The following table gathers calculated heat capacity at 300 K, electronic permittivity and linear thermal expansion coefficient at 300 K for 12 crystals that contain carbon. The calculations were performed in Quantum ESPRESSO 7.5 at the PBEsol level.

| crystal | structure | isobaric heat capacity at 300 K (J/(K·mol of atoms)) | electronic relative permittivity | linear thermal expansion at 300 K (×10⁻⁶/K) |
|---|---|---|---|---|
| Cs2PdC2 | P-3m1 | 21.63 | 5.39 | 20 |
| CaCN2 | R-3m | 17.23 | 3.46 | 9 |
| Ca2MgC3N6 | C2/m | 17.01 | 3.46 | 10 |
| Al4C3 | R-3m | 16.71 | 8.10 | 6 |
| CdCO3 | R-3c | 16.36 | 3.42 | 8 |
| SiSnC2 | P-4m2 | 16.30 | 8.49 | 3 |
| TiSiC2 | P3m1 | 16.05 | 12.85 | 2 |
| ZnCO3 | R-3c | 15.99 | 3.49 | 11 |
| GeSiC2 | P-4m2 | 15.09 | 7.56 | 3 |
| SiC | P6_3mc | 13.62 | 7.15 | 2 |
| CO2 | P4_32_12 | 11.71 | 3.30 | 6 |
| SiC7 | P-43m | 9.26 | 6.52 | 2 |

On the whole, crystals with a higher heat capacity at 300 K also have a larger linear thermal expansion coefficient at 300 K, though the tendency is not without exceptions. The tendency does not hold for Al4C3 and ZnCO3. Although the heat capacity at 300 K of Al4C3 is higher (16.71 J/(K·mol of atoms) as against 15.99 J/(K·mol of atoms)), its linear thermal expansion coefficient at 300 K of 6 ×10⁻⁶/K is smaller than the 11 ×10⁻⁶/K of ZnCO3. At 21.63 J/(K·mol of atoms), the heat capacity at 300 K of Cs2PdC2 is the highest in the table, whereas that of SiC7, at 9.26 J/(K·mol of atoms), is the lowest. A similar heat capacity at 300 K does not guarantee a similar linear thermal expansion coefficient at 300 K: TiSiC2 (16.05 J/(K·mol of atoms)) and ZnCO3 (15.99 J/(K·mol of atoms)) have linear thermal expansion coefficients at 300 K of 2 ×10⁻⁶/K and 11 ×10⁻⁶/K respectively.